Crystals that contain cobalt and their calculated basal-plane product of resistivity and mean free path and Drude plasma energy

Calculations with the unnamed plane-wave code at the r2SCAN level yielded the basal-plane product of resistivity and mean free path and Drude plasma energy reported below for 15 crystals that contain cobalt.

| crystal | basal-plane product of resistivity and mean free path (×10⁻¹⁶ Ω m²) | Drude plasma energy (eV) |
|---|---|---|
| CoW (P4/mmm) | 7.2 | 6.6 |
| Al3CoNiRu (P3m1) | 14.6 | 4.2 |
| LaCo2B2 (I4/mmm) | 16.4 | 3.8 |
| AlCo2Ge2 (P-3m1) | 13.4 | 4.1 |
| TaCo2Ru (P4/mmm) | 8.0 | 5.0 |
| Al3Co2Ag (P4/mmm) | 15.5 | 4.3 |
| TaAlCoIr (P4mm) | 9.0 | 5.6 |
| Sc2Co (I4/mcm) | 10.5 | 3.3 |
| NbAlCo2 (P4/mmm) | 7.7 | 5.5 |
| Co2RuMo (P4/mmm) | 10.8 | 5.1 |
| Al3CoCu (P3m1) | 13.1 | 4.7 |
| Al3CoRh (P3m1) | 8.2 | 5.2 |
| NbCo2Ru (P4/mmm) | 7.6 | 5.3 |
| Al2CoRu (P4/mmm) | 9.4 | 5.5 |
| CoPtO2 (R-3m) | 14.9 | 4.8 |

Of all entries, CoW shows the highest Drude plasma energy, 6.6 eV, and Sc2Co the lowest, 3.3 eV. Across the table, the basal-plane product of resistivity and mean free path generally runs opposite to the Drude plasma energy: where the Drude plasma energy is higher, the basal-plane product of resistivity and mean free path is usually smaller.

Not all pairs follow the trend. For CoPtO2, the Drude plasma energy is higher than for Sc2Co (4.8 eV against 3.3 eV), while the basal-plane product of resistivity and mean free path of CoPtO2 (14.9 ×10⁻¹⁶ Ω m²) is larger than that of Sc2Co (10.5 ×10⁻¹⁶ Ω m²). An additional exception appears for TaAlCoIr and NbCo2Ru, where the higher Drude plasma energy belongs to TaAlCoIr (5.6 eV, as opposed to 5.3 eV) even though the basal-plane product of resistivity and mean free path of TaAlCoIr is larger (9.0 ×10⁻¹⁶ Ω m² compared with 7.6 ×10⁻¹⁶ Ω m²).